Computed change in volume per atom and distance to the site's neighbours for a set of point defects in crystals that contain niobium

For 13 point defects in crystals that contain niobium, the table reports change in volume per atom and distance to the site's neighbours as obtained from calculations with SevenNet-l3i5. These calculations were carried out in SevenNet.

| crystal | crystal structure | defect | change in volume (%) | mean distance to neighbours (Å) |
|---|---|---|---|---|
| BaNb4O6 | P4/mmm | Ca-doped, cell of 44 atoms | −0.530 | 2.940 |
| TiNbSi4 | F222 | Hf-doped, cell of 36 atoms | 0.930 | 2.890 |
| TaNb3As2P2 | C2 | 12.5% Se | 0.619 | 2.634 |
| Nb3AsP2 | C2 | 12.5% Si | 0.647 | 2.607 |
| TaNb3P4 | Cm | 16.7% Ti | −0.474 | 2.527 |
| TaNb6C7 | R-3m | 5.56% Bi | 1.680 | 2.350 |
| ScNbCS | R3m | 14.3% B | 1.173 | 2.343 |
| Nb3VC2N2 | P-6m2 | 8.33% Bi | 2.563 | 2.331 |
| Nb2PC | P6_3/mmc | B-doped, cell of 32 atoms | 0.455 | 2.304 |
| Sr2NbAlO6 | Fm-3m | S-doped, cell of 40 atoms | 3.035 | 2.249 |
| TaNb2C3 | P2/m | W-doped, cell of 24 atoms | −0.436 | 2.219 |
| Nb2VN3 | P-6m2 | 8.33% Ta | −0.100 | 2.210 |
| NbSiC2 | P3m1 | Zr-doped, cell of 36 atoms | 0.928 | 2.209 |

Knowing the distance to the site's neighbours of a crystal in this table says little about its change in volume per atom. With 2.331 Å and 2.304 Å, the distances to the site's neighbours of Nb3VC2N2 with 8.33% Bi and B-doped Nb2PC are close. Their changes in volume per atom of 2.563 % and 0.455 % are not.